Nickel-doped crystals compared by substitution energy and gap between filled and empty levels

We calculate the substitution energy and gap between filled and empty levels of 9 nickel-doped crystals. We use r2SCAN and run the calculations in VASP. The table below shows the results.

```
crystal    crystal structure                      defect  substitution energy (eV)  gap between filled and empty levels (eV)
MgO                rock salt  Ni-doped, cell of 54 atoms                      3.63                                     3.280
Ga4CdO7                 C2/c  Ni-doped, cell of 24 atoms                      3.48                                     1.377
Li6BrClO2             P4/mmm  Ni-doped, cell of 30 atoms                      3.08                                     1.031
GeO2                  P3_121  Ni-doped, cell of 27 atoms                      4.96                                     0.505
ZnAlInO4                Imma  Ni-doped, cell of 28 atoms                      1.40                                     0.220
MgGeAs2                I-42d  Ni-doped, cell of 32 atoms                      1.70                                     0.000
CuCSN                    R3m  Ni-doped, cell of 32 atoms                      0.50                                     0.000
CdTe             zinc blende  Ni-doped, cell of 32 atoms                      1.72                                     0.000
VCu3Se4                P-43m  Ni-doped, cell of 32 atoms                      0.34                                     0.000
```

The table shows a trend. The substitution energy is usually higher in crystals whose gap between filled and empty levels is larger. Ni-doped GeO2 has a gap between filled and empty levels of 0.505 eV and a substitution energy of 4.96 eV. Ni-doped Ga4CdO7 has a larger gap between filled and empty levels, 1.377 eV. Its substitution energy, 3.48 eV, is nonetheless lower. This pair goes against the trend. The 5 crystals that contain oxygen have a mean gap between filled and empty levels of 1.283 eV. The others have a mean of 0.000 eV.

The defects are neutral. Their energies are for atoms exchanged with the pure elements.